We calculated the density and volume per atom of 19 crystals that contain selenium. The method was SevenNet-l3i5+D3(BJ), and the program was SevenNet. The results fill the table below. The mean atomic mass is bookkeeping. It follows from the formula of each crystal.

```
crystal	mean atomic mass (u)	density (g/cm³)	volume per atom (Å³)
Sb2Se3 (Pnma)	96	6.0	26.41
Mo2SeS3 (P3m1)	61	5.7	17.95
Zn7Se2S5 (I-4m2)	55	4.5	20.41
Ga6In2Te3Se5 (P3m1)	89	5.3	28.07
W2Se3S (P-3m1)	106	9.1	19.27
W2SeS3 (P3m1)	90	8.4	17.95
ZrHfSe3S (Pm)	90	6.2	23.98
MoSe2 (R3m)	85	7.1	19.88
MgZnSe2 (R3m)	62	4.2	24.29
W3MoSe5S3 (P3m1)	95	8.3	18.99
Sb2Se3 (C2/m)	96	6.1	26.01
Zr3HfSe8 (P-4m2)	90	6.4	23.61
NaLiTa2Se6 (R32)	87	6.3	22.96
InSe (P6_3/mmc)	97	5.4	29.90
Zn4Cd3Se3S4 (R3m)	69	4.9	23.23
ZrHf2TiSe8 (I-42m)	94	6.8	23.10
Mg3Se2S (I-4m2)	44	3.0	24.61
WMoTeSe3 (P3m1)	107	8.5	21.08
Bi2Sb2Te2Se3S (Cm)	119	7.0	28.25
```

The density ranges from 3.0 g/cm³ for Mg3Se2S up to 9.1 g/cm³ for W2Se3S. As a rule, the density goes up with the mean atomic mass. It is a tendency, not a law. Not every crystal fits. InSe has a higher mean atomic mass than MoSe2, 97 u against 85 u. Yet its density is lower, 5.4 g/cm³ against 7.1 g/cm³. The volume per atom of InSe is 29.90 Å³. For MoSe2 it is 19.88 Å³. This is why InSe ends up less dense than MoSe2, even though its atoms weigh more. A further case involves Sb2Se3 (Pnma) and W2SeS3. With a mean atomic mass of 96 u, Sb2Se3 (Pnma) is ahead of W2SeS3, which has 90 u. But the density of Sb2Se3 (Pnma) comes to 6.0 g/cm³, and that of W2SeS3 to 8.4 g/cm³. So the density of Sb2Se3 (Pnma) is lower. Sb2Se3 (Pnma) has the heavier atoms, but it is still less dense than W2SeS3. Density is the mean atomic mass over the volume per atom. The volume per atom of Sb2Se3 (Pnma) is 26.41 Å³, and that of W2SeS3 is 17.95 Å³. The larger volume decides the matter.